# Table: volume per atom, formation energy and density for crystals that contain carbon

This table lists the volume per atom, formation energy and density of 7 crystals that contain carbon. All values were calculated with PBE in CP2K.

```
crystal   structure  volume per atom (Å³)  formation energy (eV/atom)  density (g/cm³)
Si7Sn3C2       P3m1                  21.7                        0.83             3.68
BaCo2CN        Fmmm                  17.4                       -0.10             5.37
Zr2CN           R3m                  16.0                       -0.95             5.40
VGaGeC          R3m                  15.8                        0.32             5.41
NbWSiC         Pmm2                  13.7                       -0.06             9.58
Hf5C2N3      I4/mmm                  11.9                       -1.60            13.42
ZrTaCN          R3m                  11.6                       -1.20            10.63
```

In this set, Si7Sn3C2 has the largest volume per atom: 21.7 Å³. ZrTaCN lies at the other end, with 11.6 Å³. The volume per atom and the density tend to move in opposite directions in this table. A crystal with a larger volume per atom will most often have a lower density. A few may break the pattern.

The trend does not hold for every pair. Compare Hf5C2N3 with ZrTaCN. The volume per atom of Hf5C2N3 is 11.9 Å³, that of ZrTaCN is 11.6 Å³. But the density of Hf5C2N3 is higher, at 13.42 g/cm³ against 10.63 g/cm³. Compare Hf5C2N3 and ZrTaCN. The atoms of Hf5C2N3 take up more room, yet Hf5C2N3 has the higher density. The mean atomic mass settles it: 95.85 u for Hf5C2N3, 74.55 u for ZrTaCN.